**Films that contain tellurium: mean nearest-neighbour distance and minimum direct gap**

We calculated the mean nearest-neighbour distance and minimum direct gap of 8 films that contain tellurium. The method was PBEsol, and the program was VASP 6.6.1.

```
crystal	crystal structure	film	mean nearest-neighbour distance (Å)	minimum direct gap (eV)
MgTe(11-20)	wurtzite	6.8 Å	2.739	2.71
Zn5Te2Se3(100)	Imm2	4.1 Å	2.412	2.42
MgCdTe2(11-20)	P3m1	9.2 Å	2.751	2.06
BeTe(110)	zinc blende	6.0 Å	2.382	1.73
Cd5TeS4(11-20)	R3m	6.3 Å	2.506	1.60
Cd5Te4S(11-20)	R3m	6.8 Å	2.685	1.49
Hg5TeSe2S2(100)	Imm2	4.3 Å	2.547	0.86
BiSbTe2Se(010)	Cm	8.5 Å	2.772	0.53
```

Of all crystals listed, MgTe(11-20) has the largest minimum direct gap (2.71 eV). BiSbTe2Se(010) has the smallest minimum direct gap (0.53 eV). Mean nearest-neighbour distance and minimum direct gap show no clear relation in this table. Of the crystals listed, 3 contain selenium. These have a mean minimum direct gap of 1.27 eV, compared with 1.92 eV for the remainder.